The density, formation energy and volume per atom of crystals of four elements

Below are the density, formation energy and volume per atom of 11 crystals of four elements. None of these numbers comes from experiment. They were all calculated in GPAW at the PBE+D3(BJ) level.

```
crystal      structure  density (g/cm³)  formation energy (eV/atom)  volume per atom (Å³)
HfPtTe2Se2          Pm            8.938                      -0.644                24.359
W2Mo2Te3Se5       P3m1            8.701                      -0.439                21.266
WMo3Te7Se           Pm            8.449                      -0.243                23.648
NbW2MoSe8         Pmm2            8.216                      -0.663                20.015
WMo3Se3S5         P3m1            6.629                      -0.870                18.137
NbSnTe2Se2        P2/m            6.576                      -0.389                26.294
V2W2SeS7            Pm            6.216                      -0.929                17.206
ZrHfN2Cl2         C2/m            5.993                      -1.951                17.023
VWMo2S8           Pmm2            5.559                      -0.995                17.006
NbSeSBr2          C2/m            4.994                      -0.957                24.192
Li2AlGaI8        I-42m            4.606                      -0.869                33.820
```

Now compare formation energy and density. Crystals with a higher formation energy mostly have a higher density as well. This is a tendency, not a strict rule. The trend does not hold for every pair. Compare Li2AlGaI8 with ZrHfN2Cl2. The formation energy of Li2AlGaI8 is -0.869 eV/atom, that of ZrHfN2Cl2 is -1.951 eV/atom. But the density of Li2AlGaI8 is lower, at 4.606 g/cm³ against 5.993 g/cm³. In this table, 8 crystals contain selenium. Their mean formation energy is -0.642 eV/atom. The remaining crystals average -1.272 eV/atom. In this set, WMo3Te7Se has the highest formation energy: -0.243 eV/atom. ZrHfN2Cl2 lies at the other end, with -1.951 eV/atom. WMo3Se3S5 and Li2AlGaI8 have nearly equal formation energy, -0.870 eV/atom and -0.869 eV/atom. Yet for WMo3Se3S5 the density is 6.629 g/cm³, and for Li2AlGaI8 it is 4.606 g/cm³.